**Crystals that contain lithium: mean nearest-neighbour distance and density**

For 19 crystals that contain lithium, the mean nearest-neighbour distance and density were calculated with PET-MAD-S 1.6, using UPET 0.3.1. The results are given in the following table. Unlike the other columns, the mean atomic mass was not calculated but derived from the formula.

| crystal | structure | mean nearest-neighbour distance (Å) | density (g/cm³) | mean atomic mass (u) |
|---|---|---|---|---|
| Li4NF | I4_1/a | 1.926 | 1.7 | 10.13 |
| Li4BN2Cl | P4/mmm | 1.880 | 1.2 | 12.75 |
| NaLiB2O4 | I-4 | 1.640 | 3.0 | 14.44 |
| Li2MoGeO6 | R-3 | 1.902 | 4.9 | 27.85 |
| LiZn | Cmmm | 2.596 | 4.2 | 36.16 |
| LiAl2AgS4 | I-4 | 2.323 | 3.0 | 37.13 |
| Li2Pd | P6/mmm | 2.510 | 4.9 | 40.10 |
| LiZnAs | half-Heusler | 2.556 | 4.8 | 49.08 |
| Li2Ga2Se3S | Cm | 2.353 | 3.9 | 52.79 |
| NaLiTa2O4 | P-3m1 | 2.153 | 9.3 | 56.98 |
| NaLiB2Br8 | Amm2 | 2.148 | 3.0 | 57.57 |
| LiNbSe3 | R-3c | 2.535 | 5.0 | 67.35 |
| Li2HgSiTeSe3 | Cm | 2.425 | 4.9 | 75.88 |
| LiAg3Br4 | C2/m | 2.820 | 5.8 | 81.27 |
| LiZnPTe4 | I-4 | 2.535 | 4.6 | 87.67 |
| LiBiSe2 | R-3m | 2.869 | 6.4 | 93.47 |
| LiTlGe | P6_3mc | 2.783 | 7.1 | 94.65 |
| Li2Zn5Pt5 | Cmm2 | 2.551 | 10.9 | 109.68 |
| Cs2LiInI6 | P4/mmm | 3.126 | 4.5 | 114.90 |

In general, the mean atomic mass is higher where the mean nearest-neighbour distance is larger. Against the tendency, LiZn shows a larger mean nearest-neighbour distance than NaLiB2Br8 (2.596 Å against 2.148 Å) together with a lower mean atomic mass (36.16 u against 57.57 u). LiZnAs and Li2HgSiTeSe3 form a further pair that does not follow the tendency. For LiZnAs the mean nearest-neighbour distance is 2.556 Å and for Li2HgSiTeSe3 it is 2.425 Å, so the mean nearest-neighbour distance of LiZnAs is larger. The mean atomic mass of LiZnAs, 49.08 u, is still lower than that of Li2HgSiTeSe3, 75.88 u. The largest mean nearest-neighbour distance in the table is that of Cs2LiInI6, at 3.126 Å, and the smallest is that of NaLiB2O4, at 1.640 Å.